Densities of crystals of space group I4/mmm

Listed: 16 crystals of space group I4/mmm, with their densities from vdW-DF-cx calculations in SIESTA 5.4.2. The mean atomic mass is not a calculated result. It follows from the formula.

| crystal | mean atomic mass (u) | density (g/cm³) |
|---|---|---|
| Li4AgI5 | 77.01 | 4.818 |
| ZrMn4Al8 | 40.53 | 4.774 |
| Li4AgBr5 | 53.52 | 4.184 |
| K2MgF4 | 25.50 | 2.758 |
| YNi2Si2 | 52.49 | 5.913 |
| LaI2 | 130.90 | 6.313 |
| SbI2 | 125.19 | 6.499 |
| Sr3SeO2 | 62.30 | 4.648 |
| Al6Cu2Ru | 43.34 | 4.347 |
| K2NaCl3 | 34.59 | 1.994 |
| Mg2CdSn2S5 | 55.87 | 4.359 |
| Mg2HgSn2S5 | 64.69 | 5.023 |
| Li4AgCl5 | 31.29 | 2.897 |
| Si2Sn | 58.29 | 4.935 |
| Li4AgF5 | 23.06 | 3.558 |
| Bi2SeO2 | 105.79 | 9.251 |

Density and mean atomic mass mostly rise together: a higher density usually means a higher mean atomic mass. This does not hold for YNi2Si2 and Sr3SeO2. The density of YNi2Si2, 5.913 g/cm³, exceeds the 4.648 g/cm³ of Sr3SeO2, but the mean atomic mass of YNi2Si2 is lower: 52.49 u against 62.30 u.

Density is mean atomic mass over volume per atom. For Sr3SeO2 the denominator is 22.3 Å³, for YNi2Si2 it is 14.7 Å³, and this difference outweighs the heavier atoms of Sr3SeO2. Hence Sr3SeO2 is less dense than YNi2Si2. The density is highest for Bi2SeO2 (9.251 g/cm³) and lowest for K2NaCl3 (1.994 g/cm³).